This table gives the Poisson's ratio, elastic constant C11, transverse speed of sound and mean nearest-neighbour distance of 6 crystals that contain platinum, as obtained from PET-MAD-S 1.6+D3(BJ) calculations carried out in UPET.

| crystal | Poisson's ratio | C11 (GPa) | transverse speed of sound (km/s) | mean nearest-neighbour distance (Å) |
|---|---|---|---|---|
| Ti2PdPtSiGe (P-4m2) | 0.32 | 256.4 | 2.8 | 2.526 |
| ZrPtGe (half-Heusler) | 0.34 | 203.5 | 2.3 | 2.661 |
| Rb4TiPtH12 (P-3m1) | 0.18 | 40.8 | 2.0 | 1.997 |
| HfPtGe (half-Heusler) | 0.35 | 212.8 | 2.1 | 2.640 |
| HfPtSi (half-Heusler) | 0.33 | 251.7 | 2.4 | 2.616 |
| Ti2Pt2SiGe (P-4m2) | 0.32 | 275.6 | 2.7 | 2.539 |

The transverse speed of sound ranges from 2.0 km/s for Rb4TiPtH12 to 2.8 km/s for Ti2PdPtSiGe. Looking down the table, one sees that the elastic constant C11 mostly follows the transverse speed of sound: crystals with a higher transverse speed of sound usually have a higher elastic constant C11. A comparison of Ti2PdPtSiGe with Ti2Pt2SiGe runs against this tendency: Ti2PdPtSiGe has a higher transverse speed of sound (2.8 km/s against 2.7 km/s), and yet its elastic constant C11, 256.4 GPa, is lower than the 275.6 GPa of Ti2Pt2SiGe. Averaged over the 3 crystals that contain silicon, the transverse speed of sound is 2.6 km/s. For the others, the mean is 2.1 km/s.